Computed band gaps across crystals of space group Cmmm that contain oxygen

Below are 7 crystals of space group Cmmm that contain oxygen with their band gaps, as calculated in GPAW 26.7.0 with PW91. The structures used here come from an earlier relaxation with PBE. The mean atomic mass in the table comes straight from the formula, not from the calculations.

| crystal | band gap (eV) | mean atomic mass (u) |
|---|---|---|
| LiTa2AgO6 | 1.64 | 57.27 |
| NbWO4 | 0.00 | 56.79 |
| TaNbO4 | 0.00 | 56.31 |
| TiIrO4 | 0.00 | 50.68 |
| KLiTa2O6 | 2.20 | 50.39 |
| TiGeO4 | 1.20 | 30.75 |
| Ti3GeO8 | 1.48 | 28.69 |

The band gap and the mean atomic mass show no obvious trend against each other in this set.